The lattice parameter a and density of states near the Fermi level in this table came from r2SCAN+D3(BJ)-ATM calculations run in the unnamed plane-wave code, one for each of the 13 crystals of space group P3m1.

```
crystal    a (Å)  DOS within 0.2 eV of the Fermi level (states/eV per atom)
HfWCN     2.9806                                                       0.37
HfMoCN    2.9846                                                       0.36
WSiC2     3.0982                                                       0.34
GaCuO2    3.1623                                                       0.34
TaSiC2    3.2168                                                       0.25
TaReTeS3  3.3161                                                       0.70
Al2PN     3.3380                                                       0.12
TaWTeS3   3.3392                                                       0.41
Ga2PN     3.4167                                                       0.17
HfTaSeS3  3.5338                                                       0.36
InAgTeO   3.7247                                                       0.41
PtTeSe    3.9055                                                       0.28
YAgTeO    4.0648                                                       0.20
```

Between density of states near the Fermi level and lattice parameter a we found no clear relation in this table. When we split the table, the 3 crystals that contain sulfur averaged a density of states near the Fermi level of 0.49 states/eV per atom and the rest one of 0.28 states/eV per atom.